This table covers effective hole mass and maximum zone-centre phonon frequency without LO shift for 13 crystals that contain lanthanum. The numbers come from calculations. They were run in GPAW with PBEsol.

| crystal | hole mass (mₑ) | max. phonon at Γ, no LO shift (cm⁻¹) |
|---|---|---|
| CsLaTe2 (R-3m) | 0.46 | 140 |
| LaLuO3 (P-6m2) | 1.76 | 625 |
| LaLuAl2O6 (Imm2) | 0.97 | 747 |
| LaScO3 (P-3m1) | 3.48 | 625 |
| LaLuO3 (P3m1) | 1.14 | 519 |
| LaPS4 (I-4) | 0.83 | 554 |
| LaH2F (P4/mmm) | 0.64 | 1181 |
| LaAgO2 (R-3m) | 1.28 | 578 |
| LaYAl2O6 (R32) | 0.98 | 756 |
| LaScO3 (P3m1) | 1.98 | 576 |
| LaTlS2 (R-3m) | 0.39 | 238 |
| LaLuO3 (P-3m1) | 5.78 | 540 |
| LaLuAl2O6 (R32) | 0.92 | 756 |

Among these crystals, LaH2F has the highest maximum zone-centre phonon frequency without LO shift. CsLaTe2 has the lowest one. In this set, the maximum zone-centre phonon frequency without LO shift does not follow the effective hole mass in any clear way.